This table gives 15 crystals of four elements with their electronic permittivity, formation energy, density and volume per atom, calculated in VASP with PBE.

```
crystal              electronic relative permittivity  formation energy (eV/atom)  density (g/cm³)  volume per atom (Å³)
LaCuSO (P4/nmm)                                  7.38                      -2.066              6.1                  17.1
NbCu3Se3S (R3m)                                  7.01                      -0.557              5.0                  22.9
Na2LiRh3O6 (C2/m)                                6.93                      -1.173              5.9                  10.7
SrHf2PbO6 (P4mm)                                 5.18                      -2.972              8.7                  14.3
Zr2HfSiO8 (I-4)                                  4.88                      -3.274              6.6                  10.9
BaCaSO (R3m)                                     4.76                      -2.253              4.1                  22.9
NaTi2BiO6 (C2/m)                                 4.55                      -2.428              4.5                  15.8
BaSrHf2O6 (Cmmm)                                 4.50                      -3.392              7.8                  14.5
NaZr2BiO6 (C2/m)                                 4.12                      -2.523              4.9                  17.2
Si2GeSnO8 (Immm)                                 4.06                      -2.021              5.4                   9.6
LiScAs2O7 (C2)                                   3.49                      -1.941              3.6                  13.0
Li8Ge2SO7 (Pm)                                   3.22                      -1.847              2.9                  10.9
NaInSi2O6 (C2/c)                                 3.03                      -2.392              4.0                  12.1
CsRb3I2Br2 (I4/mmm)                              2.58                      -1.715              3.3                  50.6
KNaTiF6 (F-43m)                                  2.06                      -3.238              2.5                  16.5
```

Crystals with a higher density mostly have a higher electronic permittivity, with some exceptions. Compare BaSrHf2O6 and NbCu3Se3S. BaSrHf2O6 has a higher density (7.8 g/cm³ vs 5.0 g/cm³), but its electronic permittivity is lower: 4.50 vs 7.01. Electronic permittivity averages 5.59 over the 4 crystals that contain sulfur and 4.13 over the remaining ones. Of all entries, LaCuSO has the highest electronic permittivity, 7.38, and KNaTiF6 the lowest electronic permittivity, 2.06.